### Band gap and maximum atomic spin moment across a set of crystals that contain lithium

We calculated the band gap and maximum atomic spin moment of 6 crystals that contain lithium with PBE+U, running the calculations in GPAW. The table gathers the results. The structures used here were relaxed beforehand with PBE, another method. The mean atomic mass was not calculated in the usual sense. You can get it from the formula alone.

```
crystal     structure  band gap (eV)  mean atomic mass (u)  max. spin moment of an atom (μB)
LiFeF4           Cmmm          2.743                 23.13                             4.262
LiCoO2         P4/mmm          0.000                 24.47                             2.937
Li2MnCo3O8        R3m          0.000                 26.69                             3.798
LiMnAsO4          I-4          2.438                 28.69                             4.503
LiFeSnO4        I-4m2          2.265                 35.07                             4.094
LiCuPt2O6         R32          0.000                 55.66                             0.000
```

In this table, band gap and maximum atomic spin moment tend to move in the same direction, with a larger band gap in most cases pairing with a larger maximum atomic spin moment. LiFeF4 and LiMnAsO4 run against this tendency. LiFeF4 has the larger band gap of the two (2.743 eV and 2.438 eV), while its maximum atomic spin moment is smaller (4.262 μB and 4.503 μB).